Data for crystals that contain gallium: minimum direct gap and elastic constant C13

For each of 7 crystals that contain gallium, the table gives the minimum direct gap and elastic constant C13 as calculated with r2SCAN+D3(BJ)-ATM in the unnamed code.

| crystal | structure | minimum direct gap (eV) | C13 (GPa) |
|---|---|---|---|
| GaTe | P6_3/mmc | 1.187 | 7 |
| GaSe | P6_3/mmc | 1.508 | 8 |
| Ga3InTeSe3 | P3m1 | 0.817 | 9 |
| GaS | R-3m | 2.109 | 9 |
| Ga3Sb2As | I-4m2 | 0.370 | 42 |
| Ga3Sb2P | I-4m2 | 0.508 | 45 |
| GaBPN | P3m1 | 0.761 | 50 |

Crystals with a larger minimum direct gap tend to have a lower elastic constant C13. The trend does not hold for GaS relative to GaTe: minimum direct gap 2.109 eV against 1.187 eV, elastic constant C13 9 GPa against 7 GPa. The crystal with the larger minimum direct gap thus has the higher elastic constant C13. The minimum direct gap is largest for GaS and smallest for Ga3Sb2As, at 2.109 eV and 0.370 eV respectively.